The table covers 9 point defects in crystals that contain indium. Each row gives gap between filled and empty levels and maximum atomic spin moment as calculated with HSEsol, using the unnamed code. These values use structures that I first relax with PBEsol.

```json
[
  {"crystal": "InTe", "crystal structure": "–", "defect": "Cd-doped, sheet, cell of 36 atoms", "gap between filled and empty levels (eV)": 0.318, "max. spin moment of an atom (μB)": 0.09},
  {"crystal": "YAlGaInO6", "crystal structure": "R3", "defect": "Mg-doped, cell of 40 atoms", "gap between filled and empty levels (eV)": 0.114, "max. spin moment of an atom (μB)": 0.11},
  {"crystal": "BaInBO3F2", "crystal structure": "P-62c", "defect": "Zn-doped, cell of 48 atoms", "gap between filled and empty levels (eV)": 0.000, "max. spin moment of an atom (μB)": 0.21},
  {"crystal": "LaIn2N3", "crystal structure": "P-3m1", "defect": "La vacancy, cell of 23 atoms", "gap between filled and empty levels (eV)": 0.000, "max. spin moment of an atom (μB)": 0.40},
  {"crystal": "ScInCdO4", "crystal structure": "R3m", "defect": "N-doped, cell of 28 atoms", "gap between filled and empty levels (eV)": 2.273, "max. spin moment of an atom (μB)": 0.63},
  {"crystal": "ScInN2", "crystal structure": "P3m1", "defect": "In vacancy, −2% biaxial strain in the (0001) plane, cell of 35 atoms", "gap between filled and empty levels (eV)": 0.672, "max. spin moment of an atom (μB)": 0.64},
  {"crystal": "InCuSe2", "crystal structure": "I-42d", "defect": "25% Ti", "gap between filled and empty levels (eV)": 0.719, "max. spin moment of an atom (μB)": 0.80},
  {"crystal": "YAlIn2O6", "crystal structure": "R3", "defect": "25% Ce", "gap between filled and empty levels (eV)": 0.798, "max. spin moment of an atom (μB)": 0.91},
  {"crystal": "Sc2AlInO6", "crystal structure": "R3", "defect": "Er-doped, cell of 40 atoms", "gap between filled and empty levels (eV)": 5.335, "max. spin moment of an atom (μB)": 2.96}
]
```

Of all the crystals here, Er-doped Sc2AlInO6 comes out with the largest maximum atomic spin moment (2.96 μB), while Cd-doped InTe has the smallest (0.09 μB). On the whole, the gap between filled and empty levels rises with the maximum atomic spin moment: where the maximum atomic spin moment is larger, the gap between filled and empty levels tends to be larger too. Compare the La vacancy in LaIn2N3 with Cd-doped InTe. The maximum atomic spin moment is 0.40 μB for the La vacancy in LaIn2N3 and 0.09 μB for Cd-doped InTe. The gap between filled and empty levels is 0.000 eV and 0.318 eV. So the La vacancy in LaIn2N3 has the larger maximum atomic spin moment and yet the smaller gap between filled and empty levels.